The following table covers 13 point defects in crystals that contain tungsten and gives their defect formation energy and maximum shift of a host atom as calculated with PBEsol in Quantum ESPRESSO.

| crystal | crystal structure | defect | defect formation energy (eV) | max. shift of a host atom (Å) |
|---|---|---|---|---|
| WMo7N8 | Cm | O interstitial, cell of 33 atoms | 1.61 | 0.680 |
| WMo5 | P4/mmm | C interstitial, cell of 25 atoms | 1.77 | 0.363 |
| WN | wurtzite | N vacancy, cell of 35 atoms | 1.24 | 0.194 |
| Hf9W4S | P6_3/mmc | S interstitial, cell of 29 atoms | -2.78 | 0.163 |
| W3Mo2N5 | P-6m2 | W vacancy (site 2 of 2), cell of 39 atoms | -1.41 | 0.150 |
| WO3 | ReO3 type | W interstitial, cell of 33 atoms | 4.01 | 0.134 |
| WMo2Si6 | C222 | W vacancy, cell of 35 atoms | 2.69 | 0.129 |
| RuWO4 | Cmmm | Ru-on-W antisite, cell of 24 atoms | 2.57 | 0.110 |
| WMo2Ge6 | C2/m | W-on-Ge antisite (next to 5 Ge, 3 Mo and 2 W), cell of 27 atoms | 2.45 | 0.095 |
| HfWO4 | P2_1 | O vacancy (site 4 of 4), cell of 23 atoms | 5.63 | 0.074 |
| Ti2W3CN4 | P3m1 | W-on-Ti antisite (site 1 of 2), cell of 40 atoms | 1.72 | 0.032 |
| TaWMoP3 | Amm2 | W-on-Ta antisite, cell of 30 atoms | 1.04 | 0.026 |
| CuW | P4/mmm | Cu-on-W antisite, −3% biaxial strain in the (001) plane, cell of 32 atoms | -0.61 | 0.018 |

The defect formation energy gives no useful indication of the maximum shift of a host atom here.

The defects carry no charge. Their energies assume that atoms are exchanged with the pure elements.